We used Quantum ESPRESSO with LDA to calculate the band gap and mean nearest-neighbour distance of 8 crystals that contain oxygen. The table shows what came out. Compared with measured band gaps, those from LDA are usually on the small side.

\begin{tabular}{lrr}
\hline
crystal & band gap (eV) & mean nearest-neighbour distance (Å) \\
\hline
Li2O (Pn-3m) & 2.84 & 1.76 \\
MgSiO3 (R3c) & 5.87 & 1.80 \\
SrZrSeO2 (P4/mmm) & 1.81 & 2.35 \\
SrCdO2 (P4/mmm) & 0.00 & 2.27 \\
Rb2CdSe2O6 (R-3m) & 4.02 & 1.96 \\
PbTiO3 (P4mm) & 1.56 & 2.00 \\
Ba3CdO4 (Pm-3m) & 0.00 & 2.65 \\
Al2O3 (C2/m) & 4.77 & 1.78 \\
\hline
\end{tabular}

Crystals with a larger band gap mostly have a smaller mean nearest-neighbour distance. MgSiO3 and Li2O depart from this pattern. The band gap is larger for MgSiO3 (5.87 eV) than for Li2O (2.84 eV), yet the mean nearest-neighbour distance of MgSiO3, at 1.80 Å, is larger than the 1.76 Å found for Li2O. Of all the crystals in the table, Ba3CdO4 has the largest mean nearest-neighbour distance (2.65 Å) and Li2O the smallest (1.76 Å).